Below are 8 films with (11-20) faces with their work function and density of states near the Fermi level. All values are calculated: PBEsol, run in SIESTA 5.4.2. All structures had been relaxed with LDA first.

| crystal | crystal structure | film | work function (eV) | DOS within 0.2 eV of the Fermi level (states/eV per atom) |
|---|---|---|---|---|
| CoPt(11-20) | R-3m | 5.3 Å | 4.824 | 1.25 |
| NiPt(11-20) | R-3m | 9.3 Å | 4.626 | 1.56 |
| Ni2PdPtSi2(11-20) | P3m1 | 3.9 Å | 4.571 | 0.70 |
| SiGe2C(11-20) | R3m | 7.1 Å | 4.386 | 0.23 |
| MnBi(11-20) | NiAs type | 8.3 Å | 4.026 | 0.57 |
| HfWN2(11-20) | P-6m2 | 8.7 Å | 3.900 | 0.45 |
| NbN(11-20) | WC type | 11.7 Å | 3.758 | 0.41 |
| SrCuAgSi(11-20) | R3m | 6.3 Å | 1.867 | 0.44 |

The density of states near the Fermi level is highest for NiPt(11-20), with 1.56 states/eV per atom, and lowest for SiGe2C(11-20), with 0.23 states/eV per atom. The work function and the density of states near the Fermi level tend to rise together in this table. Compare SiGe2C(11-20) and HfWN2(11-20). The work function of SiGe2C(11-20) is larger (4.386 eV against 3.900 eV), but its density of states near the Fermi level, 0.23 states/eV per atom, is lower than that of HfWN2(11-20), 0.45 states/eV per atom. I split the table: 3 crystals contain platinum, with a mean density of states near the Fermi level of 1.17 states/eV per atom. The rest have a mean of 0.42 states/eV per atom. NiPt(11-20) and Ni2PdPtSi2(11-20) have nearly the same work function, 4.626 eV and 4.571 eV, but clearly different densities of states near the Fermi level: 1.56 states/eV per atom and 0.70 states/eV per atom.